The minimum direct gaps of crystals of space group Cmmm that contain oxygen

For 11 crystals of space group Cmmm that contain oxygen, the minimum direct gaps were calculated with PBEsol, using CP2K, and are collected in the table below. The geometry of each crystal was taken from a previous relaxation with r2SCAN. Note on the mass column: these values follow from the formulas and are not calculated results.

| crystal | minimum direct gap (eV) | mean atomic mass (u) |
|---|---|---|
| TiSiGe2O8 | 1.690 | 29.10 |
| HfGeO4 | 1.610 | 52.52 |
| HfSn2Pb3O9 | 2.554 | 78.77 |
| Hf3SnO8 | 2.188 | 65.18 |
| HfSiGe2O8 | 2.187 | 39.99 |
| Hf3TiO8 | 1.753 | 59.28 |
| WTeO6 | 1.121 | 50.93 |
| ZrSiGe2O8 | 2.025 | 32.71 |
| ZrHfO4 | 3.521 | 55.62 |
| SiGeO4 | 2.980 | 27.45 |
| W2MoO9 | 0.987 | 50.64 |

No clear connection between the mean atomic mass and the minimum direct gap can be read from this table. Along the series TiSiGe2O8 1.690 eV, ZrSiGe2O8 2.025 eV, HfSiGe2O8 2.187 eV, where one element moves down its group, the minimum direct gap rises at each step. Of the crystals in the table, ZrHfO4 has the largest minimum direct gap (3.521 eV) and W2MoO9 has the smallest minimum direct gap (0.987 eV).